Crystals of space group Cmcm that contain chlorine and their volume per atom, density and formation energy

This table covers volume per atom, density and formation energy for 7 crystals of space group Cmcm that contain chlorine. The numbers come from calculations. They were run in UPET with PET-OMat-S.

| crystal | volume per atom (Å³) | density (g/cm³) | formation energy (eV/atom) |
|---|---|---|---|
| AgCl | 21.42 | 5.6 | -0.534 |
| CsCuCl2 | 28.07 | 4.0 | -1.325 |
| CsAgCl2 | 31.54 | 4.1 | -1.371 |
| CsNaCl2 | 32.39 | 2.9 | -2.014 |
| CsAu2Cl3 | 33.68 | 5.2 | -0.843 |
| CsKCl2 | 37.62 | 2.7 | -2.063 |
| CsInCl2 | 37.82 | 3.5 | -1.507 |

Among these crystals, AgCl has the highest density. CsKCl2 has the lowest one. A higher formation energy mostly goes with a higher density. The link is not strict. An exception is CsCuCl2 compared with CsAgCl2. Its formation energy is higher: -1.325 eV/atom versus -1.371 eV/atom. Its density is lower: 4.0 g/cm³ versus 4.1 g/cm³.